This table holds the distance to the site's neighbours, maximum gap near the Fermi level and change in volume per atom of 14 point defects in crystals that contain silicon. The numbers come from PBEsol calculations run in the unnamed plane-wave code.

<table>
<tr><th>crystal</th><th>crystal structure</th><th>defect</th><th>mean distance to neighbours (Å)</th><th>max. gap near the Fermi level (eV)</th><th>change in volume (%)</th></tr>
<tr><td>Ca3SiO5</td><td>R3m</td><td>S-doped, cell of 27 atoms</td><td>2.10</td><td>3.659</td><td>5.118</td></tr>
<tr><td>TiSi2O6</td><td>C222</td><td>Nb-doped, cell of 36 atoms</td><td>1.90</td><td>3.541</td><td>1.237</td></tr>
<tr><td>SrSiO3</td><td>cubic perovskite</td><td>Bi-doped, cell of 40 atoms</td><td>2.58</td><td>2.761</td><td>2.600</td></tr>
<tr><td>Si5GeN8</td><td>I-4</td><td>10% In</td><td>2.09</td><td>2.744</td><td>4.403</td></tr>
<tr><td>MgZnSi2N4</td><td>Pc</td><td>C-doped, cell of 32 atoms</td><td>1.81</td><td>2.649</td><td>1.085</td></tr>
<tr><td>Bi2SiO5</td><td>Cmc2_1</td><td>S-doped, cell of 32 atoms</td><td>2.07</td><td>2.417</td><td>3.785</td></tr>
<tr><td>MgCu2SiS4</td><td>Pmn2_1</td><td>Se-doped, cell of 32 atoms</td><td>2.40</td><td>1.640</td><td>1.010</td></tr>
<tr><td>SiSn6O8</td><td>F-43m</td><td>Pb-doped, cell of 30 atoms</td><td>2.23</td><td>1.184</td><td>0.578</td></tr>
<tr><td>CdSiP2</td><td>I-42d</td><td>25% B</td><td>2.00</td><td>1.037</td><td>-5.399</td></tr>
<tr><td>Si5SnC6</td><td>P3m1</td><td>Al-doped, cell of 48 atoms</td><td>1.97</td><td>0.878</td><td>-1.603</td></tr>
<tr><td>ZnCdSi2As4</td><td>I-4</td><td>Hg-doped, cell of 64 atoms</td><td>2.61</td><td>0.728</td><td>0.702</td></tr>
<tr><td>Ni2SiO4</td><td>spinel</td><td>P-doped, cell of 56 atoms</td><td>1.56</td><td>0.613</td><td>0.172</td></tr>
<tr><td>Si</td><td>diamond</td><td>Pb-doped, cell of 54 atoms</td><td>2.56</td><td>0.380</td><td>1.340</td></tr>
<tr><td>Si3Ge4Sn</td><td>P-43m</td><td>Al-doped, cell of 32 atoms</td><td>2.44</td><td>0.247</td><td>-1.189</td></tr>
</table>

Crystals with a larger maximum gap near the Fermi level tend to have a larger change in volume per atom as well. Take Pb-doped SiSn6O8 and Pb-doped Si. The maximum gap near the Fermi level of Pb-doped SiSn6O8 is larger (1.184 eV vs. 0.380 eV), but its change in volume per atom is smaller (0.578 % vs. 1.340 %). This goes against the trend. Nb-doped TiSi2O6 and S-doped Bi2SiO5 are also an exception. Nb-doped TiSi2O6 has the larger maximum gap near the Fermi level (3.541 eV against 2.417 eV). But its change in volume per atom is smaller: 1.237 % against 3.785 %. The mean maximum gap near the Fermi level is 0.770 eV for the 3 crystals that contain tin. It is 2.015 eV for the remaining crystals. Of all crystals in the table, S-doped Ca3SiO5 has the largest maximum gap near the Fermi level (3.659 eV). Al-doped Si3Ge4Sn has the smallest maximum gap near the Fermi level (0.247 eV).